The table lists the ionisation energy and band gap of 9 films that contain magnesium, calculated with PBE in SIESTA 5.4.2.

| crystal | crystal structure | film | ionisation energy (eV) | band gap (eV) |
|---|---|---|---|---|
| MgTa2O6(001) | P4_2/mnm | 13.9 Å | 7.3 | 2.74 |
| MgSiO3(100) | C2/m | 20.8 Å | 6.5 | 3.04 |
| MgTe(10-10) | wurtzite | 11.9 Å | 5.8 | 2.48 |
| Mg2ZnCdO4(11-20) | P3m1 | 6.7 Å | 5.6 | 1.77 |
| MgZn3Te2S2(11-20) | P3m1 | 6.3 Å | 5.5 | 2.34 |
| MgZnCd2Te4(010) | Cm | 6.9 Å | 5.3 | 1.89 |
| MgZnCdO3(11-20) | P3m1 | 4.7 Å | 5.0 | 1.09 |
| MgSiN2(11-20) | P3m1 | 9.3 Å | 4.5 | 1.68 |
| Mg3ZnO4(010) | C2/m | 7.6 Å | 4.3 | 1.36 |

The largest band gap in the table belongs to MgSiO3(100) (3.04 eV), the smallest to MgZnCdO3(11-20) (1.09 eV). The tendency is clear but not strict: a larger band gap usually means a higher ionisation energy. MgSiO3(100) goes against this: its band gap is larger than that of MgTa2O6(001) (3.04 eV against 2.74 eV), yet its ionisation energy is lower (6.5 eV against 7.3 eV). The mean band gap is 1.69 eV among the 5 crystals that contain zinc and 2.48 eV among the rest.